All entries are calculated values: the density of states near the Fermi level and maximum shift of a host atom of 9 point defects in crystals that contain selenium, computed with LDA using CP2K.

\begin{tabular}{lrrrr}
\hline
crystal & crystal structure & defect & DOS within 0.4 eV of the Fermi level (states/eV per atom) & max. shift of a host atom (Å) \\
\hline
ZrTiSe4 & P2/m & Zr vacancy, cell of 23 atoms & 0.34 & 0.434 \\
TiSeS & P3m1 & Se vacancy, cell of 26 atoms & 0.39 & 0.251 \\
GeSb2Se4 & R-3m & Ge-on-Se antisite (next to 3 Ge and 3 Se), cell of 28 atoms & 0.38 & 0.273 \\
TiSe2 & CdI2 type & Se vacancy, cell of 26 atoms & 0.41 & 0.279 \\
Ti2Se3S & P3m1 & H interstitial, cell of 25 atoms & 0.34 & 0.078 \\
TiMoTe2Se2 & P-6m2 & Mo vacancy, cell of 23 atoms & 0.85 & 0.040 \\
Sn2Te2SeS & P3m1 & Sn-on-Te antisite (site 2 of 2), cell of 24 atoms & 0.42 & 0.247 \\
ZrMoTe2Se2 & Pm & Mo vacancy, cell of 23 atoms & 0.59 & 0.415 \\
Sc2ZrAs2Se2 & Pmmm & Se-on-As antisite (4-fold site), cell of 28 atoms & 0.33 & 0.026 \\
\hline
\end{tabular}

No clear relation between maximum shift of a host atom and density of states near the Fermi level is apparent in this table. The 3 crystals that contain tellurium have a mean density of states near the Fermi level of 0.62 states/eV per atom, compared with 0.36 states/eV per atom for the others. The Mo vacancy in TiMoTe2Se2 and the Se-on-As antisite in Sc2ZrAs2Se2 mark the two ends of the density of states near the Fermi level range, at 0.85 states/eV per atom and 0.33 states/eV per atom respectively.